## Films that contain nitrogen: electron affinity, minimum direct gap and ionisation energy

Here we compare 11 films that contain nitrogen. We calculate their electron affinity, minimum direct gap and ionisation energy with PBE, using SIESTA 5.4.2. The structures come from an earlier relaxation with PBEsol.

```
crystal              crystal structure                    film  electron affinity (eV)  minimum direct gap (eV)  ionisation energy (eV)
AlGaAsN(11-20)                    P3m1                   5.3 Å                    4.37                     0.92                     5.0
BN(110)                    zinc blende                   6.4 Å                    4.33                     2.56                     6.5
ZnSiN2(100)                     Pna2_1                   7.9 Å                    3.33                     2.18                     5.5
InN(11-20)                    wurtzite                   5.3 Å                    4.61                     0.46                     5.1
ScAlN2(11-20)                     P3m1                   5.0 Å                    2.29                     1.87                     4.1
La4H3N3(100)                      P2/m                   6.0 Å                    2.01                     1.89                     3.6
Al5Ga2In3N10(11-20)                  –  8 Å, Ga at the surface                    4.10                     1.39                     5.5
MgSiN2(100)                     Pna2_1                   5.3 Å                    2.17                     2.54                     4.7
Al2GaP2N(11-20)                   P3m1                   5.5 Å                    4.59                     0.70                     5.2
YScAlN3(11-20)                    P3m1                   8.0 Å                    2.19                     0.94                     2.9
Ca3BN3(110)                     P4/mmm                   5.0 Å                    1.29                     1.17                     2.4
```

The electron affinity and the ionisation energy mostly go up together in this table. Compare AlGaAsN(11-20) and ZnSiN2(100). The electron affinity of AlGaAsN(11-20) is larger, 4.37 eV against 3.33 eV, but its ionisation energy is lower: 5.0 eV against 5.5 eV.